For 11 crystals of space group Pmm2, the formation energy and maximum zone-centre phonon frequency without LO shift were calculated with MACE-MPA-0. The calculations were performed with MACE, and the results are collected in the table. Mean atomic masses were obtained from the chemical formulas rather than from the calculations.

| crystal | formation energy (eV/atom) | mean atomic mass (u) | max. phonon at Γ, no LO shift (cm⁻¹) |
|---|---|---|---|
| YSc6GaN8 | -1.6399 | 33.78 | 614.93 |
| AlGaPN | -0.5410 | 35.42 | 497.83 |
| SrCaSn2O6 | -2.3002 | 46.11 | 720.75 |
| LiHf2InO6 | -2.7664 | 57.47 | 739.73 |
| AlCuRu2 | -0.0900 | 73.17 | 314.65 |
| CoCu5Sn2 | 0.0419 | 76.76 | 208.90 |
| CoPdGe2 | -0.1722 | 77.65 | 215.57 |
| AlInSbAs | -0.2196 | 84.62 | 298.96 |
| YGaIn2As4 | -0.3224 | 85.99 | 178.53 |
| In3Ni3Sb2 | 0.0321 | 95.51 | 215.25 |
| CuPd5Sn2 | -0.4459 | 104.13 | 184.05 |

Of the crystals listed, LiHf2InO6 has the highest maximum zone-centre phonon frequency without LO shift (739.73 cm⁻¹) and YGaIn2As4 the lowest maximum zone-centre phonon frequency without LO shift (178.53 cm⁻¹). The mean atomic masses and maximum zone-centre phonon frequencies without LO shift in the table are broadly anticorrelated: crystals with a higher mean atomic mass mostly show a lower maximum zone-centre phonon frequency without LO shift. An exception to this trend is LiHf2InO6: its mean atomic mass is higher than that of YSc6GaN8 (57.47 u vs 33.78 u), yet its maximum zone-centre phonon frequency without LO shift is higher (739.73 cm⁻¹ vs 614.93 cm⁻¹). Another deviation is observed for AlInSbAs and CoCu5Sn2. The higher mean atomic mass is obtained for AlInSbAs (84.62 u, against 76.76 u for CoCu5Sn2), but the maximum zone-centre phonon frequency without LO shift of AlInSbAs, 298.96 cm⁻¹, is higher than the value of 208.90 cm⁻¹ obtained for CoCu5Sn2. A mean maximum zone-centre phonon frequency without LO shift of 235.87 cm⁻¹ is obtained for the 3 crystals that contain copper, compared with 435.19 cm⁻¹ for the rest.